# Formation energy, minimum direct gap and maximum zone-centre phonon frequency without LO shift of crystals of two elements

The table lists the formation energy, minimum direct gap and maximum zone-centre phonon frequency without LO shift of 20 crystals of two elements, calculated with PBEsol in Quantum ESPRESSO. Unlike the other columns, the mean atomic mass follows directly from the formula.

```
crystal              formation energy (eV/atom)  mean atomic mass (u)  minimum direct gap (eV)  max. phonon at Γ, no LO shift (cm⁻¹)
K2Te (antifluorite)                      -0.997                 68.60                      2.3                                112.44
BaS (P6_3/mmc)                           -2.008                 84.70                      2.5                                184.91
ZnTe (zinc blende)                       -0.390                 96.49                      1.3                                186.00
YCl3 (P6_3/m)                            -2.371                 48.81                      4.0                                268.01
InS (Pnnm)                               -0.548                 73.44                      1.5                                319.19
LiI (NiAs type)                          -1.393                 66.92                      4.4                                341.77
Ag2S (Pn-3m)                              0.036                 82.60                      1.6                                380.48
Si5Sn (I-4m2)                             0.088                 43.19                      0.2                                476.29
PtS (P4_2/mmc)                           -0.468                113.57                      0.5                                477.82
BeSe (zinc blende)                       -0.810                 43.99                      4.3                                510.95
In2O3 (P-3m1)                            -1.531                 55.53                      0.7                                515.05
ZrO2 (fluorite)                          -3.504                 41.07                      3.8                                567.17
ZnO (P4_2/mnm)                           -1.441                 40.69                      0.7                                572.06
PbO2 (rutile)                            -0.914                 79.73                      1.1                                608.36
Al2O3 (R-3)                              -3.035                 20.39                      5.8                                725.72
SiC (wurtzite)                           -0.276                 20.05                      3.9                                828.29
BeF2 (P3_121)                            -3.262                 15.67                      8.5                                866.65
Si3N4 (P31c)                             -1.256                 20.04                      4.6                               1015.93
GeC5 (P3m1)                               0.742                 22.11                      2.5                               1240.95
BaC2 (I4/mmm)                             0.159                 53.78                      2.1                               1865.10
```

The maximum zone-centre phonon frequency without LO shift peaks at 1865.10 cm⁻¹ for BaC2 and bottoms out at 112.44 cm⁻¹ for K2Te. Crystals with a higher maximum zone-centre phonon frequency without LO shift mostly have a lower mean atomic mass. PtS and K2Te go against this tendency: PtS has the higher maximum zone-centre phonon frequency without LO shift (477.82 cm⁻¹ against 112.44 cm⁻¹), yet its mean atomic mass is higher (113.57 u against 68.60 u).